Crystals of space group I-4: density, formation energy and lattice parameter a

This table covers density, formation energy and lattice parameter a for 11 crystals of space group I-4. The numbers come from calculations. They were run in SevenNet with SevenNet-0+D3(BJ). The mean atomic mass is not a calculated result. It follows from the formula.

| crystal | mean atomic mass (u) | density (g/cm³) | formation energy (eV/atom) | a (Å) |
|---|---|---|---|---|
| BPO4 | 18 | 2.765 | −2.3650 | 4.368 |
| GaPO4 | 27 | 3.077 | −2.1703 | 4.872 |
| BSbO4 | 33 | 4.067 | −1.6779 | 4.726 |
| ZrTiGe2O8 | 34 | 5.623 | −2.4638 | 4.821 |
| ZrHfSi2O8 | 38 | 6.392 | −3.1977 | 4.744 |
| ZrHfTi2O8 | 41 | 6.397 | −3.3247 | 4.955 |
| ZrHfGeSnO8 | 49 | 7.347 | −2.6423 | 5.013 |
| Li2GePbS4 | 53 | 3.819 | −0.8520 | 5.720 |
| MgCdGe2As4 | 73 | 4.850 | −0.1526 | 5.980 |
| Li2GePbSe4 | 76 | 4.752 | −0.6798 | 5.964 |
| Li2GePbTe4 | 101 | 5.095 | −0.4250 | 6.314 |

- Compare the mean atomic mass with the lattice parameter a. Crystals with a higher mean atomic mass mostly have a larger lattice parameter a too. This is a tendency, not a rule.
- ZrHfSi2O8 and GaPO4 break this trend. ZrHfSi2O8 has the higher mean atomic mass of the two, 38 u against 27 u. Yet its lattice parameter a is smaller: 4.744 Å against 4.872 Å.
- Among these crystals, Li2GePbTe4 has the largest lattice parameter a. BPO4 has the smallest one.
- One element moves down its group in Li2GePbS4 5.720 Å, Li2GePbSe4 5.964 Å, Li2GePbTe4 6.314 Å. Each step raises the lattice parameter a.
- The mean lattice parameter a is 4.786 Å for the 7 crystals that contain oxygen. It is 5.995 Å for the remaining ones.

These calculations do not show whether every crystal here can be made. Some exist only on paper.